**Computed gap between filled and empty levels, outward shift of the neighbours and defect formation energy for point defects in crystals that contain gallium**

The gap between filled and empty levels, outward shift of the neighbours and defect formation energy reported here for 10 point defects in crystals that contain gallium are calculated values. I obtained them with PBEsol, as implemented in GPAW, and list them in the table.

| crystal | crystal structure | defect | gap between filled and empty levels (eV) | mean outward shift of neighbours (Å) | defect formation energy (eV) |
|---|---|---|---|---|---|
| GaAs | R-3m | Ga-on-As antisite, cell of 28 atoms | 0.0 | 0.0 | 1.631 |
| AlGa2As3 | Imm2 | Al-on-Ga antisite, cell of 30 atoms | 1.0 | 0.0 | -0.242 |
| GaTe | – | Te-on-Ga antisite (site 2 of 3), sheet, cell of 36 atoms | 0.2 | 0.4 | 1.429 |
| Al5GaAs6 | Pmm2 | Ga-on-Al antisite (site 3 of 3), cell of 24 atoms | 1.3 | 0.0 | 0.259 |
| Ga2AsP | R3m | As-on-P antisite, cell of 28 atoms | 0.9 | 0.1 | 0.124 |
| Ga3Sb2As | Imm2 | As-on-Ga antisite (next to 2 As and 2 Sb), cell of 30 atoms | 0.3 | 0.1 | 1.464 |
| GaCuTeS | R3m | Cu-on-Ga antisite, cell of 28 atoms | 0.0 | 0.0 | 0.678 |
| Ga3InAs4 | Amm2 | In vacancy, cell of 31 atoms | 0.0 | -0.4 | 2.798 |
| GaGeTe | – | Ga vacancy, sheet, cell of 23 atoms | 0.0 | -0.1 | 1.787 |
| Al2GaAs3 | Cm | As vacancy (site 1 of 6), cell of 35 atoms | 0.0 | -0.3 | 3.676 |

I observe a general tendency for the defect formation energy to be lower in crystals whose gap between filled and empty levels is larger, with some exceptions. This does not hold for the As-on-Ga antisite in Ga3Sb2As and the Cu-on-Ga antisite in GaCuTeS. Although the As-on-Ga antisite in Ga3Sb2As has the larger gap between filled and empty levels (0.3 eV against 0.0 eV), its defect formation energy (1.464 eV) is higher than that of the Cu-on-Ga antisite in GaCuTeS (0.678 eV). I find a mean gap between filled and empty levels of 0.8 eV for the 3 crystals that contain aluminium, and of 0.2 eV for the rest. I considered neutral defects only, with energies given relative to the pure elements as the reservoirs for added or removed atoms.